## Exercise: formation energy and volume per atom across crystals that contain zirconium

In this exercise we work with 15 crystals that contain zirconium, whose formation energy and volume per atom were computed at the rev-vdW-DF2 level in Quantum ESPRESSO.

| crystal | structure | formation energy (eV/atom) | volume per atom (Å³) |
|---|---|---|---|
| ZrTeSe | P-3m1 | -1.1317 | 27.631 |
| ZrPtSnSe6 | R3 | -0.6159 | 24.922 |
| ZrPdSe4 | P2/m | -0.7374 | 22.834 |
| ZrWSnSe6 | P3m1 | -0.5934 | 23.947 |
| ZrPtS4 | P-3m1 | -1.0992 | 20.509 |
| ZrHfTeSe3 | P3m1 | -1.2274 | 26.294 |
| ZrTiS4 | P-3m1 | -1.5677 | 20.696 |
| ZrHfBr8 | P2 | -1.6762 | 32.338 |
| Zr2Hf3S10 | C2/m | -1.7326 | 22.327 |
| Zr3TiSe8 | P-3m1 | -1.3040 | 24.297 |
| Zr2Ge2SnC | P3m1 | 0.1641 | 21.760 |
| Zr3Te2Se4 | P-3m1 | -1.2308 | 26.683 |
| ZrReTe2S2 | P-6m2 | -0.4422 | 22.755 |
| ZrMoTe4 | P-6m2 | -0.4590 | 27.797 |
| ZrBr4 | P2/c | -1.6793 | 32.435 |

The formation energy ranges from -1.7326 eV/atom for Zr2Hf3S10 up to 0.1641 eV/atom for Zr2Ge2SnC. Plotted against each other, formation energy and volume per atom would show no clear trend in this table. Among the crystals, 3 contain tin. Their mean formation energy is -0.3484 eV/atom, while that of the others is -1.1906 eV/atom.